Each row of the table is one of 11 films that contain manganese, and the columns give the density of states near the Fermi level and maximum atomic spin moment. These numbers were not measured but calculated, with PBE in VASP.

| crystal | crystal structure | film | DOS within 0.2 eV of the Fermi level (states/eV per atom) | max. spin moment of an atom (μB) |
|---|---|---|---|---|
| Ti2MnCo(110) | P4/mmm | 4.2 Å | 1.2 | 2.059 |
| MnTe2(001) | Pa-3 | 6.4 Å | 0.8 | 3.641 |
| MnNiGe(11-20) | P6_3/mmc | 8.2 Å | 0.8 | 3.259 |
| MnInNi2(110) | Heusler | 6.4 Å | 0.7 | 3.812 |
| MnCoAs2(100) | Pmn2_1 | 5.2 Å | 0.7 | 3.258 |
| MnGa(110) | P4/mmm | 15.3 Å | 0.6 | 3.264 |
| MnZn3(111) | Cu3Au type | 6.6 Å | 0.6 | 3.620 |
| CsMn2P2(101) | I4/mmm | 11.1 Å | 0.6 | 3.003 |
| Mn3Bi2As(10-10) | – | 11 Å, As at the surface | 0.5 | 3.636 |
| MnO(001) | rock salt | 6.7 Å | 0.3 | 4.404 |
| MnB2(11-20) | P6/mmm | 7.5 Å | 0.3 | 2.417 |

It is natural to ask whether the density of states near the Fermi level and the maximum atomic spin moment are linked. For the crystals in this table, there is no clear sign that they are.